### Calculated density of states near the Fermi level and defect formation energy for point defects in crystals that contain silicon

This section reports calculated values of the density of states near the Fermi level and defect formation energy for 12 point defects in crystals that contain silicon. All calculations were carried out in GPAW 26.7.0 at the LDA level.

```
crystal     crystal structure                                              defect  DOS within 0.4 eV of the Fermi level (states/eV per atom)  defect formation energy (eV)
CoNiSi4                  R-3m                 Co-on-Ni antisite, cell of 24 atoms                                                      0.218                          -0.4
La3Si3Sb                P-6m2                 Si-on-Sb antisite, cell of 28 atoms                                                      0.536                           0.0
CdSiP2                   P3m1                   Cu interstitial, cell of 37 atoms                                                      0.257                           0.0
ZrHf2TiSi8                 Pm   Ti-on-Hf antisite (site 2 of 2), cell of 24 atoms                                                      0.267                           0.1
VPt2Si3                Pmc2_1                  Pt-on-V antisite, cell of 24 atoms                                                      0.299                           0.8
MnCo2Si               Heusler                        Co vacancy, cell of 31 atoms                                                      0.480                           0.8
Si3Ge2C                  P3m1          Ge vacancy (site 2 of 2), cell of 23 atoms                                                      0.249                           1.6
NbSi2                  I4/mmm                        Nb vacancy, cell of 26 atoms                                                      0.446                           3.1
WSi2                   I4/mmm                  Si-on-W antisite, cell of 27 atoms                                                      0.230                           3.4
HfTiSi2                Pmc2_1                   Ti interstitial, cell of 33 atoms                                                      0.391                           4.2
NiSi2                fluorite                   Si interstitial, cell of 25 atoms                                                      0.329                           4.3
Ta5Si3                 I4/mcm  Ta-on-Si antisite (10-fold site), cell of 32 atoms                                                      0.412                           4.5
```

The density of states near the Fermi level ranges from 0.218 states/eV per atom for the Co-on-Ni antisite in CoNiSi4 to 0.536 states/eV per atom for the Si-on-Sb antisite in La3Si3Sb. For the crystals considered here, the density of states near the Fermi level and the defect formation energy vary largely independently of each other.

The defect energies are given for neutral defects, with atoms exchanged with the pure elements.